We calculated the mean nearest-neighbour distance, work function, density of states near the Fermi level and surface energy of 14 films with (001) faces with PBEsol, using GPAW, and list them in the table.

```
crystal       crystal structure    film  mean nearest-neighbour distance (Å)  work function (eV)  DOS within 0.2 eV of the Fermi level (states/eV per atom)  surface energy (J/m²)
WMo2(001)                I4/mmm   4.7 Å                               2.6631                4.16                                                       2.04                   3.79
Cu3Au2(001)                C2/m  16.7 Å                               2.5647                4.73                                                       0.30                   1.40
AgAu4(001)                 C2/m  12.3 Å                               2.8181                5.03                                                       0.29                   1.16
Ir(001)                     fcc  21.1 Å                               2.6815                5.67                                                       0.98                   3.24
MgZn2(001)                 C2/c   7.2 Å                               2.7279                3.82                                                       0.31                   0.58
VNi2(001)                  Immm  15.0 Å                               2.4784                5.00                                                       1.10                   3.07
FeCo(001)                  P2/c   5.7 Å                               2.3382                4.51                                                       1.08                   2.92
Co(001)                     fcc   3.5 Å                               2.3469                4.76                                                       1.25                   2.91
CaSi(001)                  Cmcm   3.9 Å                               2.6565                2.83                                                       1.22                   0.96
Ta(001)                     bcc  13.1 Å                               2.7834                3.93                                                       0.96                   2.76
Au(001)                     fcc  10.4 Å                               2.8849                5.16                                                       0.31                   1.18
GaIn2(001)               I4/mmm  12.6 Å                               3.0786                4.20                                                       0.40                   0.46
FeMoSi2(001)               P2_1   4.7 Å                               2.3953                4.02                                                       0.91                   2.63
ZrSi(001)                  Pnma   7.9 Å                               2.5518                3.96                                                       0.86                   2.53
```

The surface energy and the density of states near the Fermi level largely go together: a higher surface energy usually comes with a higher density of states near the Fermi level. Not every pair fits, however. Compared with CaSi(001), FeMoSi2(001) has the higher surface energy, 2.63 J/m² against 0.96 J/m², and still its density of states near the Fermi level of 0.91 states/eV per atom is lower than the 1.22 states/eV per atom of CaSi(001). Among these crystals, AgAu4(001) has the lowest density of states near the Fermi level, 0.29 states/eV per atom, and WMo2(001) the highest, 2.04 states/eV per atom.